We calculated the Young's modulus and maximum zone-centre phonon frequency without LO shift of 15 crystals that contain manganese with SevenNet-0, using SevenNet 0.13.0. The results are collected in the table. Unlike the other columns, the mean atomic mass is taken from the formula, not from the calculations.

```
crystal              Young's modulus (GPa)  max. phonon at Γ, no LO shift (cm⁻¹)  mean atomic mass (u)
MnCoNiPt (Pmmm)                     138.07                                   208                    92
Mn5Pd3Pt2 (P2/m)                    100.61                                   218                    98
Mn2Cu2SbAs (P2_1/m)                  42.56                                   220                    72
MnCu5 (P2/m)                         96.03                                   259                    62
Mn2Fe2Co3Pt7 (P4mm)                 125.90                                   259                   126
MnFeNi9Pt (P4mm)                    162.71                                   272                    70
MnNi3 (Cu3Au type)                  160.25                                   272                    58
MnZn4S5 (P6_3mc)                     65.98                                   299                    48
MnFe2NiPt2 (P4/mmm)                 186.49                                   324                   103
ErMn2AlAs (I4mm)                     75.55                                   340                    76
CaMnFeP2 (I-4m2)                    119.72                                   369                    43
TiMnO4 (Cmmm)                       210.57                                   696                    28
Ca2TiMnO6 (Fm-3m)                   206.87                                   807                    28
Mg2MnB6 (C2/m)                      276.03                                   902                    19
Sc3MnBC3 (Cm)                       159.79                                  1022                    30
```

The maximum zone-centre phonon frequency without LO shift ranges from 208 cm⁻¹ for MnCoNiPt to 1022 cm⁻¹ for Sc3MnBC3. In most cases, the crystals with a higher mean atomic mass are those with a lower maximum zone-centre phonon frequency without LO shift. Compare MnFe2NiPt2 with MnCu5. The mean atomic mass of MnFe2NiPt2 is higher (103 u against 62 u), while its maximum zone-centre phonon frequency without LO shift is higher (324 cm⁻¹ against 259 cm⁻¹), contrary to the tendency. Likewise, ErMn2AlAs does not follow the tendency when set beside MnNi3. Although ErMn2AlAs has a higher mean atomic mass than MnNi3 (76 u and 58 u), its maximum zone-centre phonon frequency without LO shift is higher, at 340 cm⁻¹ against 272 cm⁻¹ for MnNi3. Averaged over the 5 crystals that contain platinum, the maximum zone-centre phonon frequency without LO shift is 256 cm⁻¹. The remaining crystals give a mean of 519 cm⁻¹.